The table lists the density and volume per atom of 8 crystals that contain copper, calculated with PET-MAD-S 1.6 in UPET 0.3.1. Mean atomic mass comes from the formula alone, not from the calculations. Calculations of this kind do not show whether all of these crystals can be made. Some exist only on paper.

```
crystal     structure  density (g/cm³)  volume per atom (Å³)  mean atomic mass (u)
MgCu2PbTe4        I-4              5.8                31.001                 108.6
Cu3BiAs2P       P-6m2              5.6                24.404                  82.9
CuSe2            Pnnm              6.3                19.568                  73.8
GaCuSe2        Pmn2_1              5.5                22.074                  72.8
SrCu2O3          Cmmm              5.5                13.181                  43.8
BaGaCuF6         P312              4.5                15.883                  42.7
Cu2GeO3          Imm2              5.7                11.947                  41.3
Al5Cu          I4/mcm              3.4                15.947                  33.1
```

Volume per atom ranges from 11.947 Å³ for Cu2GeO3 to 31.001 Å³ for MgCu2PbTe4. On the whole, sorting by volume per atom also sorts by mean atomic mass, with some departures. Al5Cu goes against this: its volume per atom is larger than that of SrCu2O3 (15.947 Å³ against 13.181 Å³), yet its mean atomic mass is lower (33.1 u against 43.8 u).